Calculated values of ionisation energy and band gap follow for 13 films that contain gallium. Method: PBE. Program: Quantum ESPRESSO.

| crystal | crystal structure | film | ionisation energy (eV) | band gap (eV) |
|---|---|---|---|---|
| Ga5AsP4(100) | Imm2 | 7.9 Å | 5.282 | 1.3 |
| Ga3In2As5(11-20) | R3m | 6.3 Å | 4.974 | 0.5 |
| Ga2In2AsPN2(11-20) | – | 7 Å, P at the surface | 4.680 | 0.2 |
| AlGa2SbAs2(11-20) | P3m1 | 4.2 Å | 5.190 | 1.5 |
| AlGaInAs3(11-20) | P3m1 | 4.2 Å | 5.350 | 1.7 |
| Ga2In3AsP4(11-20) | R3m | 4.1 Å | 5.438 | 1.8 |
| Ga2BiAs(11-20) | P3m1 | 6.5 Å | 4.631 | 0.3 |
| AlGaInP3(010) | Imm2 | 8.0 Å | 5.381 | 1.3 |
| ScAl2GaN4(110) | P4mm | 4.3 Å | 4.174 | 1.1 |
| Al2Ga2PN3(11-20) | P3m1 | 5.0 Å | 5.185 | 1.2 |
| GaN(110) | zinc blende | 9.6 Å | 5.760 | 1.5 |
| Al4GaAsP4(010) | Cm | 7.9 Å | 5.599 | 1.3 |
| AlGa2In3As3P3(10-10) | P31m | 12.3 Å | 4.948 | 1.0 |

In most cases, a larger band gap goes with a higher ionisation energy. An exception: AlGaInAs3(11-20) has a larger band gap than Al4GaAsP4(010) (1.7 eV, 1.3 eV), but a lower ionisation energy (5.350 eV, 5.599 eV).